### Results for point defects in crystals that contain oxygen: maximum atomic spin moment and gap between filled and empty levels

The table below lists the maximum atomic spin moment and gap between filled and empty levels of 12 point defects in crystals that contain oxygen, calculated with r2SCAN+rVV10 in the unnamed plane-wave code. Each crystal structure was first relaxed with PBEsol, and the calculations were then performed on the relaxed structures.

\begin{tabular}{lrrrr}
\hline
crystal & crystal structure & defect & max. spin moment of an atom (μB) & gap between filled and empty levels (eV) \\
\hline
KBe2BO3F2 & R32 & F vacancy, cell of 35 atoms & 0.05 & 0.990 \\
ZrHfGeSnO8 & I-4 & Al-doped, cell of 48 atoms & 0.11 & 0.000 \\
ScGaIn2O6 & R3 & Hg-doped, cell of 40 atoms & 0.15 & 0.000 \\
ScTaPb2O6 & Amm2 & In-doped, cell of 40 atoms & 0.16 & 0.826 \\
ZnO & P4\_2/mnm & P-doped, +3\% biaxial strain in the (001) plane, cell of 32 atoms & 0.23 & 0.000 \\
ZnCdO2 & Pmn2\_1 & Zn vacancy, cell of 31 atoms & 0.25 & 0.000 \\
MgZn4Cd3O8 & Cm & Zn vacancy (site 1 of 3), cell of 31 atoms & 0.37 & 0.000 \\
Li2CrO4 & Cmcm & Li interstitial, cell of 29 atoms & 0.39 & 0.000 \\
HfTiO4 & C2/m & H interstitial, cell of 37 atoms & 0.45 & 0.342 \\
TiNi4GeO8 & F-43m & 12.5\% N & 1.60 & 0.000 \\
V2Mn2O7 & C2/m & O vacancy (3-fold site), cell of 32 atoms & 3.87 & 0.019 \\
Fe2TeSO8F2 & C2 & Ni-doped, cell of 28 atoms & 3.91 & 0.917 \\
\hline
\end{tabular}

The largest maximum atomic spin moment here is that of Ni-doped Fe2TeSO8F2, 3.91 μB, and the smallest is found for the F vacancy in KBe2BO3F2, 0.05 μB. The gap between filled and empty levels and the maximum atomic spin moment do not appear to be related in any clear way for these crystals.